For 14 crystals that contain niobium, the mean nearest-neighbour distance and formation energy were calculated with r2SCAN in the unnamed code and collected in the table below. Mean atomic masses were taken from the formulas, not from the calculations.

| crystal | structure | mean atomic mass (u) | mean nearest-neighbour distance (Å) | formation energy (eV/atom) |
|---|---|---|---|---|
| NbCu | WC type | 78.23 | 2.7438 | 0.262 |
| Nb8In | I4/mmm | 95.34 | 2.8385 | -0.014 |
| NbAlC2 | R-3m | 35.98 | 2.1825 | -0.180 |
| TiNb3Ru5Mo | Pm | 92.79 | 2.6128 | -0.300 |
| NbSi2 | Cmcm | 49.69 | 2.5163 | -0.401 |
| TiTaNbRu3 | Pmm2 | 104.16 | 2.6684 | -0.481 |
| Zr2Nb4C3 | C2/m | 65.57 | 2.2103 | -0.623 |
| TiTaNbC3 | P3m1 | 59.63 | 2.2044 | -0.858 |
| NbVCN | R3m | 42.47 | 2.1118 | -0.893 |
| TaNb4CN4 | P3m1 | 62.06 | 2.2197 | -1.140 |
| HfTaNbN3 | I4mm | 82.39 | 2.1766 | -1.356 |
| Ba2NbRuO6 | Fm-3m | 56.46 | 2.1781 | -2.691 |
| Nb2O5 | P2/m | 37.97 | 1.9285 | -2.862 |
| HfNb3O8 | Immm | 48.77 | 2.0239 | -2.950 |

The mean nearest-neighbour distance ranged from 1.9285 Å for Nb2O5 to 2.8385 Å for Nb8In. In most pairs of crystals, the one with the higher formation energy also had the larger mean nearest-neighbour distance. NbAlC2 and TiTaNbRu3 did not fit this. The formation energy of NbAlC2 was higher (-0.180 eV/atom against -0.481 eV/atom), but its mean nearest-neighbour distance, 2.1825 Å, was smaller than the 2.6684 Å of TiTaNbRu3.